Values of formation energy, lattice parameter a, net spin moment per atom and density are given for 6 crystals of space group P4/mmm. They were obtained from optB88-vdW calculations run in VASP 6.6.1.

```
crystal  formation energy (eV/atom)  a (Å)  net moment per atom (μB)  density (g/cm³)
TaVN2                       −1.1351   3.05                       0.3             10.8
TaCrN2                      −0.8927   3.06                       0.6             10.8
FeNi6Pt                     −0.0647   3.60                       0.8             10.8
MnNi6Pt                     −0.0634   3.60                       0.8             10.7
Fe2CoNi                     −0.0002   3.62                       1.8              8.5
Ni6PdPt                     −0.0181   3.65                       0.6             11.2
```

Crystals with a higher formation energy tend to have a larger net spin moment per atom. Counter to this, Ni6PdPt combines a higher formation energy than FeNi6Pt (−0.0181 eV/atom against −0.0647 eV/atom) with a smaller net spin moment per atom (0.6 μB against 0.8 μB).